Using Quantum ESPRESSO with PBEsol+U, we calculated the band gaps of 15 crystals that contain oxygen. The table summarizes the values. All calculations used structures that had been relaxed beforehand with PBE. The mean atomic mass in the table is not a result of the calculations. It follows directly from the formula.

| crystal | structure | mean atomic mass (u) | band gap (eV) |
|---|---|---|---|
| TiSnPb2O6 | I4mm | 67.70 | 2.16 |
| Hf3TiO8 | P-43m | 59.28 | 3.83 |
| TaSbO5 | Pm | 54.67 | 1.02 |
| CdTiO3 | R3c | 41.65 | 2.45 |
| TiAl2PbO6 | R32 | 40.50 | 0.97 |
| YCoO3 | R3c | 39.17 | 1.34 |
| Mg2Zn2CdO5 | R3m | 37.18 | 0.82 |
| V2CdO6 | C2/m | 34.48 | 2.67 |
| HfTiSi2O8 | I-4m2 | 34.21 | 2.73 |
| ZrTiO4 | P2/c | 33.85 | 2.88 |
| TiGeO3 | P4mm | 33.70 | 1.87 |
| MgZnGe2O6 | R3 | 33.09 | 2.81 |
| MgMnSO | Cm | 31.83 | 0.52 |
| Mg3ZnO4 | Pm-3m | 25.29 | 2.50 |
| LiTiFeO4 | Imm2 | 24.95 | 2.00 |

The largest band gap in the table belongs to Hf3TiO8 (3.83 eV), and the smallest belongs to MgMnSO (0.52 eV). The mean atomic mass does not follow the band gap in any clear way across this set.